## Computed formation energy, lattice parameter a and density of states near the Fermi level for a set of crystals of space group I4/mcm

Using LDA calculations run in ABINIT, the formation energy, lattice parameter a and density of states near the Fermi level were determined for 6 crystals of space group I4/mcm. The results are shown below.

```json
[
  {"crystal": "Ni2B", "formation energy (eV/atom)": -0.36, "a (Å)": 4.87, "DOS within 0.2 eV of the Fermi level (states/eV per atom)": 0.6},
  {"crystal": "Mn2B", "formation energy (eV/atom)": -0.50, "a (Å)": 4.97, "DOS within 0.2 eV of the Fermi level (states/eV per atom)": 0.8},
  {"crystal": "Cr2B", "formation energy (eV/atom)": -0.42, "a (Å)": 5.05, "DOS within 0.2 eV of the Fermi level (states/eV per atom)": 0.8},
  {"crystal": "Ti2Fe", "formation energy (eV/atom)": -0.25, "a (Å)": 5.67, "DOS within 0.2 eV of the Fermi level (states/eV per atom)": 1.1},
  {"crystal": "Sc2Fe", "formation energy (eV/atom)": -0.14, "a (Å)": 6.08, "DOS within 0.2 eV of the Fermi level (states/eV per atom)": 1.0},
  {"crystal": "Zr2Fe", "formation energy (eV/atom)": -0.21, "a (Å)": 6.12, "DOS within 0.2 eV of the Fermi level (states/eV per atom)": 1.0}
]
```

In these crystals, a larger lattice parameter a generally goes along with a higher density of states near the Fermi level. Comparing Zr2Fe with Ti2Fe shows a departure from the tendency: Zr2Fe has the larger lattice parameter a (6.12 Å versus 5.67 Å) but the lower density of states near the Fermi level (1.0 states/eV per atom versus 1.1 states/eV per atom). Among all entries, the largest lattice parameter a is found for Zr2Fe and the smallest lattice parameter a for Ni2B, with values of 6.12 Å and 4.87 Å respectively.